## Computed lattice parameter c and density of states near the Fermi level of crystals of space group P2/m that contain silver

For 6 crystals of space group P2/m that contain silver, r2SCAN calculations in VASP 6.6.1 yield the lattice parameter c and density of states near the Fermi level shown in the table. We take the mean atomic mass from the formula. It is not a calculation result.

<table>
<tr><th>crystal</th><th>mean atomic mass (u)</th><th>c (Å)</th><th>DOS within 0.2 eV of the Fermi level (states/eV per atom)</th></tr>
<tr><td>AlAg</td><td>67.43</td><td>7.2264</td><td>0.3</td></tr>
<tr><td>Al3Co2Ag</td><td>51.11</td><td>6.5125</td><td>0.5</td></tr>
<tr><td>Al3Ni2Ag</td><td>51.03</td><td>6.4860</td><td>0.3</td></tr>
<tr><td>Al6Cu2Ag</td><td>44.09</td><td>6.9649</td><td>0.2</td></tr>
<tr><td>Al3Cu2Ag</td><td>52.65</td><td>6.7533</td><td>0.3</td></tr>
<tr><td>InAgAu2Sn4</td><td>136.43</td><td>7.8959</td><td>0.4</td></tr>
</table>

In general, where the mean atomic mass is higher, the lattice parameter c is larger too. One exception is Al3Co2Ag compared with Al6Cu2Ag. Its mean atomic mass is higher (51.11 u against 44.09 u), while its lattice parameter c is smaller (6.5125 Å against 6.9649 Å). At 7.8959 Å, the lattice parameter c of InAgAu2Sn4 is the largest in the set. Al3Ni2Ag has the smallest, 6.4860 Å.